Calculation record: maximum gap near the Fermi level and pair interaction energy of point defects in crystals that contain oxygen

Calculations with PBEsol in the unnamed code gave the maximum gap near the Fermi level and pair interaction energy of 14 point defects in crystals that contain oxygen, which the table reports.

<table>
<tr><th>crystal</th><th>crystal structure</th><th>defect</th><th>max. gap near the Fermi level (eV)</th><th>pair interaction energy, negative for attraction (eV)</th></tr>
<tr><td>BaO2</td><td>I4/mmm</td><td>middle pair of B dopants, cell of 24 atoms</td><td>2.1</td><td>−0.9</td></tr>
<tr><td>Y2TaNbO8</td><td>C2</td><td>close pair of N dopants, cell of 24 atoms</td><td>2.0</td><td>−2.0</td></tr>
<tr><td>Ca2Ta2O7</td><td>Fd-3m</td><td>close pair of S dopants, cell of 44 atoms</td><td>1.6</td><td>−0.5</td></tr>
<tr><td>LuYTa2O8</td><td>C2</td><td>middle pair of N dopants, cell of 24 atoms</td><td>2.5</td><td>0.0</td></tr>
<tr><td>BeO</td><td>wurtzite</td><td>close pair of P dopants, cell of 32 atoms</td><td>2.7</td><td>−4.6</td></tr>
<tr><td>Al3GaO6</td><td>Cm</td><td>middle pair of N dopants, cell of 30 atoms</td><td>2.3</td><td>0.2</td></tr>
<tr><td>ScInCdO4</td><td>R3m</td><td>middle pair of N dopants, cell of 28 atoms</td><td>0.3</td><td>0.1</td></tr>
<tr><td>LuVO4</td><td>I4_1/a</td><td>middle pair of Se dopants, cell of 24 atoms</td><td>1.3</td><td>−1.3</td></tr>
<tr><td>LiC2O2</td><td>C2/m</td><td>far pair of P dopants, cell of 50 atoms</td><td>1.8</td><td>−2.5</td></tr>
<tr><td>K2TaSbO6</td><td>Fm-3m</td><td>close pair of N dopants, cell of 40 atoms</td><td>1.2</td><td>−0.5</td></tr>
<tr><td>BiVO4</td><td>I4_1/a</td><td>middle pair of Cl dopants, cell of 24 atoms</td><td>1.8</td><td>0.0</td></tr>
<tr><td>GaAgO2</td><td>R-3m</td><td>close pair of Al dopants, cell of 52 atoms</td><td>0.8</td><td>0.0</td></tr>
<tr><td>Mg2GeO4</td><td>spinel</td><td>middle pair of Cd dopants, cell of 56 atoms</td><td>2.5</td><td>−0.2</td></tr>
<tr><td>Y3TaO7</td><td>Cmcm</td><td>far pair of La dopants, cell of 44 atoms</td><td>3.6</td><td>0.0</td></tr>
</table>

The pair interaction energy and the maximum gap near the Fermi level appear unrelated in these data.